# Computed density, formation energy and volume per atom for crystals of three elements

Using optB88-vdW in SIESTA, we computed the density, formation energy and volume per atom of 13 crystals of three elements. The table summarizes what came out. Do not count the mean atomic mass among the computed results. It is fixed by the formula.

```
crystal           structure  density (g/cm³)  formation energy (eV/atom)  mean atomic mass (u)  volume per atom (Å³)
LaAlO3     cubic perovskite              6.4                     -3.6659                    43                  11.1
TiZnO3                  R3c              5.1                     -2.7491                    32                  10.5
TaVO5                  I4mm              4.3                     -2.6348                    45                  17.3
ScAsO4             I4_1/amd              4.3                     -2.4465                    31                  11.9
K4Sb2O5                Amm2              3.4                     -1.6470                    44                  21.1
InAlN2                 P3m1              5.2                     -0.8810                    42                  13.5
Ga4Se3S                P3m1              4.5                     -0.6601                    68                  25.1
ZnHgSe2                P3m1              6.6                     -0.4617                   106                  26.5
Mn3SnO                P-4m2              6.9                     -0.3762                    60                  14.5
Ni2Pd4Ge3              Amm2              9.6                     -0.3698                    85                  14.6
Ni3Pd3Sn2              Pmm2             10.2                     -0.1927                    92                  15.0
Ni2SnBi               P-6m2              9.9                      0.0556                   111                  18.7
Ag2AuIr                Pmm2             14.9                      0.2636                   151                  16.8
```

The table shows a positive tendency between volume per atom and mean atomic mass. A larger volume per atom mostly comes with a higher mean atomic mass. A counterexample: K4Sb2O5 (volume per atom 21.1 Å³, mean atomic mass 44 u) and Ni2Pd4Ge3 (volume per atom 14.6 Å³, mean atomic mass 85 u). The volume per atom of K4Sb2O5 is larger, yet its mean atomic mass is lower. The largest volume per atom in the table belongs to ZnHgSe2, and the smallest volume per atom belongs to TiZnO3.